The table below gives density and mean nearest-neighbour distance for 15 crystals of space group Pmmm that contain nitrogen, all calculated with MACE-MPA-0 using MACE 0.3.16.

```
crystal    density (g/cm³)  mean nearest-neighbour distance (Å)
Al3InN4                5.4                                 2.06
TiNbMo2N4              7.8                                 2.11
V4CN3                  6.2                                 2.03
Zr2CN                  6.8                                 2.31
YAl2InN4               5.6                                 2.23
YSc3In2N6              5.9                                 2.30
YScInN3                6.1                                 2.31
Hf3NbN4               12.3                                 2.22
Zr4CN3                 7.0                                 2.30
Sc3InN4                5.4                                 2.26
Y3ScIn2N6              6.3                                 2.38
Ti3NbN4                6.1                                 2.12
YSc2InN4               5.7                                 2.31
Hf4CN3                13.5                                 2.26
Hf3VN4                12.0                                 2.21
```

I see no clear relation between density and mean nearest-neighbour distance in this table. Mean nearest-neighbour distance ranges from 2.03 Å for V4CN3 up to 2.38 Å for Y3ScIn2N6.